Screening of crystals that contain chromium by densities of states near the Fermi level

Using VASP 6.6.1 with AM05, we computed the densities of states near the Fermi level for a set of 8 crystals that contain chromium, listed in the table that follows. We took structures that had already been relaxed with PBEsol. Mean atomic masses are included for reference. They come from the formulas, not from the calculations.

| crystal | structure | mean atomic mass (u) | DOS within 0.2 eV of the Fermi level (states/eV per atom) |
|---|---|---|---|
| CrMoB8 | C2/m | 23 | 0.10 |
| NbCrSiC | R3m | 46 | 0.93 |
| CrMo2N | P6_3/mmc | 64 | 1.07 |
| ZrCrMoN3 | Imm2 | 47 | 0.60 |
| VCrN2 | I4mm | 33 | 0.48 |
| Ti2CrN3 | P-3m1 | 32 | 0.50 |
| CrFeTe2 | P-3m1 | 91 | 0.50 |
| CrB4 | Immm | 19 | 0.10 |

The mean atomic mass and the density of states near the Fermi level follow each other fairly well. A higher mean atomic mass usually means a higher density of states near the Fermi level. An exception to this trend shows up with CrFeTe2 and NbCrSiC. Although CrFeTe2 has the higher mean atomic mass of the two (91 u against 46 u), its density of states near the Fermi level is lower, at 0.50 states/eV per atom against 0.93 states/eV per atom.